**A table of band gap, mean nearest-neighbour distance and formation energy for crystals of space group I4/m**

This table collects calculated band gap, mean nearest-neighbour distance and formation energy for 7 crystals of space group I4/m, obtained with r2SCAN+D3(BJ)-ATM in the unnamed code.

```
crystal    band gap (eV)  mean nearest-neighbour distance (Å)  formation energy (eV/atom)
Sr2ZrTiO6           3.13                               2.1022                     −3.5565
Mg4VO5              1.56                               2.0819                     −2.8467
YSc4N5              0.41                               2.2177                     −2.1665
Sc4InN5             1.32                               2.2028                     −1.7795
Sc5As4Se            0.00                               2.6911                     −1.7328
NbCl5               1.97                               2.3415                     −1.4539
V5S4                0.00                               2.3284                     −1.1259
```

The mean nearest-neighbour distance ranges from 2.0819 Å for Mg4VO5 to 2.6911 Å for Sc5As4Se. The mean nearest-neighbour distance and the formation energy tend to rise together: a larger mean nearest-neighbour distance usually goes with a higher formation energy. The tendency does not hold for Sc5As4Se and V5S4. Although the mean nearest-neighbour distance of Sc5As4Se is larger (2.6911 Å against 2.3284 Å), its formation energy is lower (−1.7328 eV/atom against −1.1259 eV/atom).